## Table of volume per atom, band gap and density of states near the Fermi level for crystals that contain oxygen

The table below lists the volume per atom, band gap and density of states near the Fermi level of 7 crystals that contain oxygen, calculated with WC in SIESTA.

\begin{tabular}{lrrrr}
\hline
crystal & structure & volume per atom (Å³) & band gap (eV) & DOS within 0.2 eV of the Fermi level (states/eV per atom) \\
\hline
Sr2NbBiO6 & P4/mmm & 15.246 & 0.00 & 0.12 \\
NbPb2BiO6 & P4/mmm & 15.205 & 0.00 & 0.19 \\
Ti6O & P-31m & 14.914 & 0.00 & 0.74 \\
LiInO & P4/mmm & 13.490 & 0.00 & 0.16 \\
CaNb2PbO6 & P4/mmm & 12.952 & 0.00 & 0.32 \\
Ca2LiOsO6 & Fm-3m & 11.090 & 0.00 & 0.40 \\
BeCo3O4 & I-42m & 9.745 & 0.00 & 1.03 \\
\hline
\end{tabular}

In terms of volume per atom, Sr2NbBiO6 comes out on top with 15.246 Å³, and BeCo3O4 at the bottom with 9.745 Å³. Volume per atom and density of states near the Fermi level run roughly against each other: the crystals with a larger volume per atom mostly have a lower density of states near the Fermi level.

An exception is found for Ti6O and CaNb2PbO6: Ti6O has the larger volume per atom of the two (14.914 Å³ against 12.952 Å³), yet its density of states near the Fermi level is higher (0.74 states/eV per atom against 0.32 states/eV per atom). A mean volume per atom of 14.468 Å³ is obtained for the 3 crystals that contain niobium, compared with 12.310 Å³ for the others.

These results say nothing about whether all the crystals can be produced. Some of them are purely hypothetical.